**Crystals of three elements and their mean nearest-neighbour distance, net spin moment per atom, density and formation energy**

The table we put together listed the mean nearest-neighbour distance, net spin moment per atom, density and formation energy of 11 crystals of three elements, all calculated with PBEsol in VASP 6.6.1.

| crystal | structure | mean nearest-neighbour distance (Å) | net moment per atom (μB) | density (g/cm³) | formation energy (eV/atom) |
|---|---|---|---|---|---|
| Na2MnF4 | I4/mmm | 2.0827 | 0.000 | 2.941 | -2.46 |
| Ta2NiO6 | Cmmm | 1.9523 | 0.222 | 8.506 | -2.38 |
| MnCoF4 | Cmmm | 2.0288 | 0.333 | 4.365 | -1.96 |
| RbRe2O6 | Fd-3m | 2.0633 | 0.226 | 6.845 | -1.67 |
| Hf2CrN3 | C2/m | 2.1537 | 0.188 | 12.016 | -1.47 |
| MnZnO2 | Cm | 1.9706 | 0.000 | 5.225 | -1.40 |
| Zn2NiO3 | Imm2 | 1.9420 | 0.000 | 5.686 | -1.09 |
| VMnB4 | Pmmm | 1.8906 | 0.000 | 5.482 | -0.54 |
| MnCdTe2 | P3m1 | 2.7262 | 1.250 | 5.431 | -0.13 |
| Mn2FeNi5 | Pmmm | 2.4741 | 1.276 | 8.835 | -0.03 |
| Co5Ni4Pt | P3m1 | 2.4349 | 1.140 | 10.881 | 0.05 |

Of all the crystals, MnCdTe2 had the largest mean nearest-neighbour distance, 2.7262 Å, and VMnB4 had the smallest mean nearest-neighbour distance, 1.8906 Å. On the whole, mean nearest-neighbour distance and net spin moment per atom moved together here. Where the mean nearest-neighbour distance was larger, the net spin moment per atom was mostly larger. Na2MnF4 and Ta2NiO6 were among the cases that broke the trend. With 2.0827 Å, Na2MnF4 had a mean nearest-neighbour distance that was larger than the 1.9523 Å of Ta2NiO6, and still its net spin moment per atom of 0.000 μB was smaller than the 0.222 μB of Ta2NiO6.